Using the unnamed code with r2SCAN, the static permittivity, electronic permittivity and effective hole mass were calculated for 13 crystals of space group P3m1, and the results are gathered in the table.

\begin{tabular}{lrrr}
\hline
crystal & static relative permittivity & electronic relative permittivity & hole mass (mₑ) \\
\hline
TiZnN2 & 214.4 & 10.7 & 0.425 \\
AlGa2AsP2 & 11.2 & 9.1 & 0.220 \\
Sc3Ga2InN6 & 44.0 & 8.4 & 0.649 \\
Al5GaAs3P3 & 10.2 & 8.1 & 0.324 \\
ZrZnN2 & 36.5 & 7.9 & 0.479 \\
Zn2CdTe3 & 10.8 & 7.8 & 0.243 \\
GeSiC2 & 10.2 & 7.1 & 0.536 \\
SiC & 9.9 & 6.6 & 0.604 \\
InAlN2 & 10.1 & 5.6 & 0.583 \\
CdZnS2 & 9.0 & 5.5 & 0.497 \\
Al3Ga2InN6 & 9.4 & 5.1 & 0.791 \\
ScAl2N3 & 10.1 & 5.0 & 1.846 \\
Mg6TeSe5 & 6.9 & 4.4 & 0.549 \\
\hline
\end{tabular}

The highest static permittivity in the table belongs to TiZnN2 (214.4), and the lowest to Mg6TeSe5 (6.9). Broadly, crystals with a higher static permittivity also tend to have a higher electronic permittivity. Not every crystal follows this pattern. Compare ScAl2N3 and CdZnS2, whose static permittivity values are 10.1 and 9.0, respectively. Although the static permittivity of ScAl2N3 is higher, its electronic permittivity (5.0) is lower than that of CdZnS2 (5.5).